### Overview of elastic constant C12, elastic constant C11 and mean nearest-neighbour distance in crystals that contain lithium

The table below lists the elastic constant C12, elastic constant C11 and mean nearest-neighbour distance of 12 crystals that contain lithium, all calculated with PET-OMAD-S+D3(BJ) in UPET 0.3.1.

```
crystal             C12 (GPa)  C11 (GPa)  mean nearest-neighbour distance (Å)
LiInCd2Se4 (I-42m)      38.61       54.0                               2.5182
LiBr (rock salt)        14.64       62.6                               2.6532
LiGaSe2 (P-3m1)         52.39      113.5                               2.5953
Li2NbBiO6 (R3)          79.52      189.6                               1.9992
Li2BiPO6 (R3)          103.35      256.1                               1.8210
LiTaO3 (P4/mbm)        125.97      257.4                               2.0379
Li2VBiO6 (R3)           89.33      194.1                               1.9027
LiAlSi2N4 (I-4)        120.33      292.2                               1.7883
NaLi2As (Heusler)       24.94       70.5                               2.6883
Li2BiAsO6 (R3)          95.62      224.1                               1.9240
NaLiCl2 (P4/mmm)        26.42       59.6                               2.6407
Li2BiSbO6 (R3)          89.96      202.9                               2.0208
```

The largest mean nearest-neighbour distance in this set belongs to NaLi2As (2.6883 Å). The smallest belongs to LiAlSi2N4 (1.7883 Å). On the whole, elastic constant C12 and mean nearest-neighbour distance move in opposite directions here: a higher elastic constant C12 usually comes with a smaller mean nearest-neighbour distance. The trend does not hold for LiTaO3 and Li2VBiO6. LiTaO3 has a higher elastic constant C12 than Li2VBiO6 (125.97 GPa and 89.33 GPa). Its mean nearest-neighbour distance of 2.0379 Å is still larger than the 1.9027 Å of Li2VBiO6. The mean nearest-neighbour distance increases step by step through Li2BiPO6 1.8210 Å, Li2BiAsO6 1.9240 Å, Li2BiSbO6 2.0208 Å, a series in which only one element changes, down a single group. Keep in mind that these results say nothing about whether each crystal can be made. Some are known only from calculations.